This memo covers 16 crystals that contain nickel. Their degree of spin polarisation near the Fermi level, density of states near the Fermi level and maximum atomic spin moment were calculated with Quantum ESPRESSO using LDA, and the results are tabulated below. The crystal structures were relaxed beforehand with PBE.

| crystal | structure | degree of spin polarisation (%) | DOS within 0.2 eV of the Fermi level (states/eV per atom) | max. spin moment of an atom (μB) |
|---|---|---|---|---|
| FeNiC2O6 | R-3 | 100.0 | 0.5 | 3.52 |
| FeNiGe2O6 | R-3 | 18.1 | 1.0 | 3.39 |
| FeNi3 | Cu3Au type | 59.6 | 0.8 | 2.85 |
| MnNi4 | I4/mmm | 29.7 | 1.8 | 2.49 |
| Co2Ni3O5 | R-3m | 36.8 | 1.4 | 2.30 |
| CoNi2Pt | P2/m | 72.0 | 1.4 | 1.81 |
| NiCuPt2 | P-6m2 | 66.0 | 1.4 | 0.82 |
| NiPt | P2 | 56.3 | 1.7 | 0.82 |
| NiPt | P4/mmm | 51.6 | 1.6 | 0.74 |
| Ni5Pt | P2/m | 74.5 | 1.8 | 0.74 |
| Ni3Pt | Pmmm | 72.1 | 1.7 | 0.73 |
| Ni2Pt | I4/mmm | 69.0 | 1.7 | 0.72 |
| Na2CoNiO4 | P-3m1 | 81.5 | 0.4 | 0.72 |
| Ni3Pt | P2/m | 53.1 | 1.6 | 0.68 |
| NaNiCuS2 | P3m1 | 13.8 | 0.9 | 0.49 |
| HfCoNiSi2 | I-4m2 | 1.1 | 0.8 | 0.07 |

For maximum atomic spin moment, the extremes are FeNiC2O6 at 3.52 μB and HfCoNiSi2 at 0.07 μB, the former being the largest and the latter the smallest in the table. The maximum atomic spin moment and the degree of spin polarisation near the Fermi level do not appear to be related in any consistent way here. Averaged over the 3 crystals that contain iron, the maximum atomic spin moment is 3.25 μB. For the others the mean is 1.01 μB.